# Calculation record: surface energy and band gap of films with (11-20) faces

Calculations with PBE in Quantum ESPRESSO gave the surface energy and band gap of 6 films with (11-20) faces, which the table reports.

```
crystal          crystal structure   film  surface energy (J/m²)  band gap (eV)
MgZrN2(11-20)                 R-3m  4.8 Å                   2.74            0.0
RbLaO2(11-20)                 R-3m  7.5 Å                   0.66            2.0
Ga4InSb5(11-20)                R3m  8.9 Å                   0.39            0.6
AgAu(11-20)                   R-3m  4.4 Å                   0.93            0.0
HfNbCN(11-20)                  R3m  6.4 Å                   2.88            0.0
Al2AsP(11-20)                  R3m  4.0 Å                   0.62            2.1
```

In the table, the surface energy of HfNbCN(11-20) (2.88 J/m²) is the highest, and that of Ga4InSb5(11-20) (0.39 J/m²) the lowest. Crystals with a larger band gap tend to have a lower surface energy. Compared with Ga4InSb5(11-20), RbLaO2(11-20) has a larger band gap (2.0 eV against 0.6 eV) but a surface energy that is higher (0.66 J/m² against 0.39 J/m²). This pair runs against the tendency.